We calculated the volume per atom, minimum optical phonon frequency and bulk modulus of 6 crystals that contain aluminium with vdW-DF-C09, using SIESTA. The results are summarized in the table.

```
crystal   structure  volume per atom (Å³)  min. optical phonon at Γ (cm⁻¹)  bulk modulus (GPa)
AlPSe4          I-4                 25.37                             64.1                  30
AlGaSe5         I-4                 24.15                             84.0                  31
AlP        wurtzite                 20.88                             94.9                  83
MgAlAg2     Heusler                 16.90                            103.9                  92
Al3S4         Fd-3m                 18.30                            126.2                  87
MnAlCoSi      F-43m                 11.07                            248.2                 216
```

Sorted by volume per atom, the crystals fall in exactly the reverse order of that by bulk modulus, without exception. The volume per atom is largest for AlPSe4 and smallest for MnAlCoSi, with values of 25.37 Å³ and 11.07 Å³.